For 9 crystals of space group R3m, we calculated the band gaps with LDA, using Quantum ESPRESSO, and the results are collected in the table below. All structures had previously been relaxed with PBE, a different method from the one used for the properties. The mean atomic mass in the table is not a calculated result, but follows directly from the chemical formula.

```
crystal,band gap (eV),mean atomic mass (u)
HfWMoC2,0.000,96.5
Y2Sc4InN7,0.271,40.8
Al4AsP3,1.234,34.5
Y2Sc4GaN7,0.159,37.5
Y2Sc4AlN7,0.000,34.5
Al2O3,3.932,20.4
TiWMoC2,0.000,70.3
GeSiC2,1.415,31.2
ZrHf4CN4,0.000,87.3
```

There is a broad tendency for the band gap to be smaller in crystals whose mean atomic mass is higher. Compare Y2Sc4InN7 with Y2Sc4AlN7. The mean atomic mass is higher for Y2Sc4InN7 (40.8 u against 34.5 u), but the band gap of Y2Sc4InN7 is larger (0.271 eV against 0.000 eV). The 3 crystals that contain aluminium have a mean band gap of 1.722 eV, while the others average 0.307 eV. The series Y2Sc4AlN7 0.000 eV, Y2Sc4GaN7 0.159 eV, Y2Sc4InN7 0.271 eV differs only in one element, which descends its group, and the band gap rises with each step.